We calculated maximum shift of a host atom, maximum gap near the Fermi level and defect formation energy for 15 point defects in crystals that contain silicon. All values come from r2SCAN calculations carried out in VASP.

```
crystal      crystal structure                                                       defect  max. shift of a host atom (Å)  max. gap near the Fermi level (eV)  defect formation energy (eV)
Si4GeSn                 C222_1  Ge-on-Si antisite (next to 2 Ge and 2 Sn), cell of 24 atoms                           0.04                                0.60                          −0.1
SiGe3O8                     C2                    O vacancy (site 4 of 4), cell of 23 atoms                           0.51                                4.55                           4.2
Si4Ge3Sn                  Pmm2                          Ge-on-Sn antisite, cell of 32 atoms                           0.13                                0.68                          −0.4
Si3GeO8                   Cmmm                            Li interstitial, cell of 25 atoms                           0.16                                4.68                           3.1
MgSiN2                  Pna2_1                            Si interstitial, cell of 33 atoms                           0.91                                1.83                           8.7
Ge2SiN4                  I-42d                                  N vacancy, cell of 27 atoms                           0.20                                0.97                           3.7
Al2SiO5                    P-1                   Si vacancy (site 1 of 2), cell of 31 atoms                           0.24                                4.15                          14.9
SiCO4                     P2_1                    O vacancy (site 2 of 4), cell of 23 atoms                           0.51                                6.18                           4.7
ZrSi5N8                    I-4                   N vacancy (next to 3 Si), cell of 27 atoms                           0.19                                1.18                           5.2
Si3Ge3N8                   P-6                                 Ge vacancy, cell of 27 atoms                           0.22                                1.85                           9.1
SiO2                        C2                    O vacancy (site 7 of 8), cell of 23 atoms                           0.38                                5.58                           1.5
Si5Sn3                   P-43m  Sn-on-Si antisite (next to 1 Si and 3 Sn), cell of 32 atoms                           0.17                                0.63                           0.4
SiSnC2                   P-4m2                                 Sn vacancy, cell of 31 atoms                           0.20                                1.19                           5.3
Si7SnC8                     Pm                   Si vacancy (site 1 of 7), cell of 31 atoms                           0.31                                1.20                           7.4
HfTi3Ni4Si4              P-43m                                 Ti vacancy, cell of 23 atoms                           0.06                                0.37                           5.3
```

In maximum shift of a host atom, the table spans from the Ge-on-Si antisite in Si4GeSn, at 0.04 Å, up to the Si interstitial in MgSiN2, at 0.91 Å. In most pairs of crystals, the one with the larger maximum gap near the Fermi level also has the larger maximum shift of a host atom. The tendency does not hold for the Li interstitial in Si3GeO8 and the Si vacancy in Si7SnC8. Although the maximum gap near the Fermi level of the Li interstitial in Si3GeO8 is larger (4.68 eV compared with 1.20 eV), its maximum shift of a host atom of 0.16 Å is smaller than the 0.31 Å of the Si vacancy in Si7SnC8. Although the maximum gap near the Fermi level of the Si interstitial in MgSiN2 (1.83 eV) is close to that of the Ge vacancy in Si3Ge3N8 (1.85 eV), the two differ noticeably in maximum shift of a host atom, with 0.91 Å against 0.22 Å. The defect energies are given for neutral defects, with atoms exchanged with the pure elements.